We use VASP with PBEsol to calculate the volume per atom, bulk modulus, density and band gap of 13 crystals that contain gallium. The table shows the results.

| crystal | structure | volume per atom (Å³) | bulk modulus (GPa) | density (g/cm³) | band gap (eV) |
|---|---|---|---|---|---|
| AlGaS5 | I-4 | 20.0 | 30.9 | 3.0 | 2.0 |
| Al2GaSbAs2 | P3m1 | 24.9 | 62.6 | 4.4 | 0.0 |
| Al3Ga3Sb2As3P | P31m | 24.1 | 66.6 | 4.5 | 0.9 |
| Ga2TeSe2 | I4_1md | 28.2 | 23.5 | 5.0 | 1.6 |
| GaInSbAs | P3m1 | 28.4 | 53.2 | 5.6 | 0.0 |
| Ga3InSb4 | P3m1 | 30.0 | 48.1 | 5.6 | 0.0 |
| GaInCu2Se4 | I-4 | 22.8 | 66.4 | 5.7 | 0.0 |
| GaN | wurtzite | 11.4 | 188.5 | 6.1 | 1.9 |
| Ga3InAs4 | Pm-3m | 19.8 | 78.9 | 6.5 | 0.0 |
| NbGaPb2O6 | P4/mmm | 12.5 | 178.6 | 8.9 | 1.1 |
| SrTiGaIr | F-43m | 17.6 | 117.7 | 9.4 | 0.4 |
| MgTiGaIr | F-43m | 14.7 | 161.3 | 9.4 | 1.0 |
| Ga4Co3Ir | Im-3m | 12.2 | 209.4 | 11.0 | 0.0 |

Most crystals follow one pattern here: the larger the volume per atom, the lower the bulk modulus. Al2GaSbAs2 does not follow this trend. Its volume per atom is larger than that of AlGaS5 (24.9 Å³ against 20.0 Å³), but its bulk modulus is higher (62.6 GPa against 30.9 GPa). The mean bulk modulus is 162.8 GPa for the 3 crystals that contain iridium, compared with 79.7 GPa for the rest of the table.